### Properties of crystals that contain barium: mean nearest-neighbour distance, minimum optical phonon frequency, maximum zone-centre phonon frequency without LO shift and density

Listed here are 11 crystals that contain barium together with their mean nearest-neighbour distance, minimum optical phonon frequency, maximum zone-centre phonon frequency without LO shift and density. All values were obtained from SevenNet-l3i5 calculations carried out in SevenNet.

| crystal | mean nearest-neighbour distance (Å) | min. optical phonon at Γ (cm⁻¹) | max. phonon at Γ, no LO shift (cm⁻¹) | density (g/cm³) |
|---|---|---|---|---|
| Ba2SrTi3O9 (Pm) | 2.063 | 34.9 | 765 | 5.5 |
| Ba2TaRuO6 (Fm-3m) | 2.199 | 109.5 | 772 | 7.8 |
| Ba2ZrTiO6 (Fm-3m) | 2.204 | 90.3 | 756 | 6.0 |
| BaSrZr2O6 (Amm2) | 2.234 | −35.9 | 723 | 5.5 |
| BaSr2Hf3O9 (P4/mmm) | 2.244 | 19.6 | 758 | 7.6 |
| Ba2YAg3O6 (P4/mmm) | 2.247 | −82.3 | 660 | 6.1 |
| Ba2SrZr3O9 (Amm2) | 2.249 | 24.9 | 758 | 5.7 |
| Ba2CuO2F (R-3m) | 2.265 | 40.5 | 621 | 4.8 |
| Ba2HfPbO6 (P4/mmm) | 2.288 | 69.8 | 659 | 8.0 |
| BaSr2O3 (P-3m1) | 2.650 | 65.2 | 397 | 5.2 |
| BaReBi2 (I-4m2) | 3.064 | −98.3 | 155 | 9.8 |

As a rule, though with some exceptions, the maximum zone-centre phonon frequency without LO shift is lower for crystals whose mean nearest-neighbour distance is larger. Against this tendency, the maximum zone-centre phonon frequency without LO shift of Ba2SrZr3O9 is higher than that of BaSrZr2O6, 758 cm⁻¹ as opposed to 723 cm⁻¹, even though Ba2SrZr3O9 has the larger mean nearest-neighbour distance of the two (2.249 Å as opposed to 2.234 Å). At 3.064 Å, BaReBi2 has the largest mean nearest-neighbour distance in the table, and Ba2SrTi3O9, at 2.063 Å, has the smallest.

Negative entries in the phonon frequency table represent imaginary frequencies. Such frequencies show that the structure is unstable in the form given.